# Computed ionisation energy, minimum direct gap and electron affinity across films that contain oxygen

For 8 films that contain oxygen we calculated the ionisation energy, minimum direct gap and electron affinity with PW91 in SIESTA, and the results are in the table below. These calculations start from structures that had already been relaxed with PBE.

```
crystal         crystal structure    film  ionisation energy (eV)  minimum direct gap (eV)  electron affinity (eV)
CsClO3(100)                Pmn2_1  13.1 Å                     6.0                    5.243                    0.73
HfO2(100)                P4_2/nmc  10.8 Å                     5.8                    3.896                    1.95
ZnWO4(001)                   P2/c   7.5 Å                     7.4                    2.865                    4.68
Ta2O5(010)                   Pmmn   6.6 Å                     5.4                    2.821                    3.62
ZnBeO2(11-20)                P3m1   5.9 Å                     6.2                    2.712                    3.48
Ti2N2O(010)                Cmc2_1   9.1 Å                     4.4                    2.071                    2.41
BaAu2PbO4(010)               C2/m   3.8 Å                     5.2                    0.607                    4.66
HfGeO4(100)                  Cmmm   9.9 Å                     7.6                    0.417                    7.20
```

CsClO3(100) comes out with the largest minimum direct gap, at 5.243 eV, while HfGeO4(100) has the smallest minimum direct gap, at 0.417 eV. On the whole, the electron affinity and the minimum direct gap move in opposite directions: a larger electron affinity tends to come with a smaller minimum direct gap. The trend breaks for ZnWO4(001) and Ti2N2O(010). ZnWO4(001) has an electron affinity of 4.68 eV and Ti2N2O(010) one of 2.41 eV, yet the minimum direct gap is 2.865 eV for ZnWO4(001) and 2.071 eV for Ti2N2O(010), so larger for ZnWO4(001). Compare ZnWO4(001) and BaAu2PbO4(010). Their electron affinities are close, 4.68 eV and 4.66 eV, while their minimum direct gaps are clearly apart, 2.865 eV and 0.607 eV.